Calculations with LDA in the unnamed code give the formation energy and volume per atom of the 15 crystals of space group P-3m1 listed in the table below. Unlike the other columns, the mean atomic mass is not calculated but follows from the formula alone.

| crystal | mean atomic mass (u) | formation energy (eV/atom) | volume per atom (Å³) |
|---|---|---|---|
| Ru2W | 129 | 0.24 | 14.177 |
| Ag3Au | 130 | -0.02 | 16.149 |
| AgAu3 | 175 | -0.02 | 16.428 |
| Ta2W | 182 | -0.06 | 16.489 |
| MnPt2Se3 | 114 | -0.17 | 18.461 |
| MnFe5Se6 | 67 | -0.19 | 13.594 |
| HgPt2Se3 | 138 | -0.38 | 20.077 |
| CdPt2Se3 | 123 | -0.42 | 19.840 |
| Co2RuSi6 | 43 | -0.52 | 12.955 |
| WMo3N4 | 66 | -0.78 | 9.700 |
| ScInN2 | 47 | -1.07 | 13.520 |
| Tl4GeSnF12 | 69 | -2.38 | 14.984 |
| VTl4SnF12 | 68 | -2.47 | 14.942 |
| TiTl4SnF12 | 67 | -2.64 | 15.085 |
| LaYO3 | 55 | -3.78 | 14.219 |

The mean atomic mass tends to follow the volume per atom. Crystals whose volume per atom is larger mostly show a higher mean atomic mass, though not in every case. Exceptions exist, and TiTl4SnF12 and Ru2W provide one. Although TiTl4SnF12 has the larger volume per atom of the two, 15.085 Å³ against 14.177 Å³, its mean atomic mass of 67 u is lower than that of Ru2W, 129 u. The same kind of exception appears when MnPt2Se3 is set beside Ag3Au. Here MnPt2Se3 has the larger volume per atom (18.461 Å³, compared with 16.149 Å³), and yet its mean atomic mass is lower (114 u, compared with 130 u). The 3 crystals that contain platinum have a mean volume per atom of 19.459 Å³, the others one of 14.354 Å³. Of all the crystals in the table, HgPt2Se3 has the largest volume per atom, 20.077 Å³, and WMo3N4 the smallest, 9.700 Å³.